**Reading a table of electron affinity, band gap and ionisation energy for films with (11-20) faces**

Each row of the table is one of 11 films with (11-20) faces, and the columns give the electron affinity, band gap and ionisation energy. These values were obtained by calculation with SCAN in VASP 6.6.1. The structures used here were relaxed beforehand with PBEsol, another method.

| crystal | crystal structure | film | electron affinity (eV) | band gap (eV) | ionisation energy (eV) |
|---|---|---|---|---|---|
| Zn2Cd3Se2S3(11-20) | R3m | 4.1 Å | 3.58 | 2.560 | 6.1 |
| AlIn2AsP2(11-20) | P3m1 | 4.1 Å | 3.63 | 2.084 | 5.7 |
| CdTe(11-20) | wurtzite | 13.8 Å | 3.84 | 1.688 | 5.5 |
| Al2SbP(11-20) | R3m | 8.2 Å | 4.27 | 1.080 | 5.4 |
| Al3SbAs2(11-20) | P3m1 | 10.3 Å | 4.51 | 0.733 | 5.2 |
| AlGaIn2N4(11-20) | R3m | 5.0 Å | 4.47 | 0.751 | 5.2 |
| GeTe(11-20) | R3m | 6.2 Å | 4.45 | 0.461 | 4.9 |
| Si5Ge(11-20) | P3m1 | 7.7 Å, H-capped | 3.43 | 1.474 | 4.9 |
| BiP(11-20) | R3m | 6.1 Å | 4.37 | 0.396 | 4.8 |
| GeSn2Te2Se(11-20) | P3m1 | 8.5 Å | 4.04 | 0.648 | 4.7 |
| Ca2BrN(11-20) | R-3m | 7.3 Å | 1.54 | 1.548 | 3.1 |

The largest band gap belongs to Zn2Cd3Se2S3(11-20) (2.560 eV), the smallest to BiP(11-20) (0.396 eV). A crystal with a larger electron affinity will, more often than not, have a smaller band gap. Not every pair follows this rule. Al3SbAs2(11-20) has a larger electron affinity than BiP(11-20) (4.51 eV against 4.37 eV), yet its band gap is larger: 0.733 eV against 0.396 eV. A second case worth looking at involves Zn2Cd3Se2S3(11-20) and Ca2BrN(11-20). Here Zn2Cd3Se2S3(11-20) has the larger electron affinity, with 3.58 eV against 1.54 eV for Ca2BrN(11-20). Its band gap, however, is larger, at 2.560 eV compared with 1.548 eV for Ca2BrN(11-20).